Values of volume per atom, formation energy and density for crystals that contain tellurium

For 10 crystals that contain tellurium, the table gives the volume per atom, formation energy and density as calculated with MACE-MPA-0 in MACE. Only the mean atomic mass is taken directly from the formula.

```
crystal              volume per atom (Å³)  formation energy (eV/atom)  mean atomic mass (u)  density (g/cm³)
Mg4TeSeS2 (P3m1)                     26.9                       -1.21                 45.99              2.8
KAlTeS (Pmm2)                        32.6                       -0.88                 56.44              2.9
Ni6SbTe2 (I4mm)                      15.4                       -0.18                 81.01              8.7
MgCd2Te3 (P3m1)                      36.1                       -0.62                105.32              4.8
GaInTe3 (R32)                        30.6                       -0.18                113.47              6.2
KDyTe2 (R-3m)                        36.2                       -1.43                114.20              5.2
Ag2Te (Cmce)                         24.6                       -0.05                114.45              7.7
Ta4GaTe4Se4 (F-43m)                  25.8                       -0.61                124.60              8.0
Cd2Pb4TeSe4S (Amm2)                  28.8                       -0.47                127.43              7.3
ZnSnPb4Te6 (P-3m1)                   32.9                       -0.35                148.21              7.5
```

- Crystals with a higher formation energy tend to have a higher density as well.
- An exception is GaInTe3: its formation energy is higher than that of Ta4GaTe4Se4 (-0.18 eV/atom against -0.61 eV/atom), yet its density is lower (6.2 g/cm³ against 8.0 g/cm³).
- Of the crystals listed, Ni6SbTe2 has the highest density, at 8.7 g/cm³, and Mg4TeSeS2 the lowest density, at 2.8 g/cm³.
- Although the formation energy of MgCd2Te3 (-0.62 eV/atom) is close to that of Ta4GaTe4Se4 (-0.61 eV/atom), their density differs clearly: 4.8 g/cm³ against 8.0 g/cm³.
- Among the crystals, 3 contain sulfur. Their mean density is 4.3 g/cm³, that of the others 6.9 g/cm³.

Calculations of this kind do not show whether all of these crystals can be made, and some exist only on paper.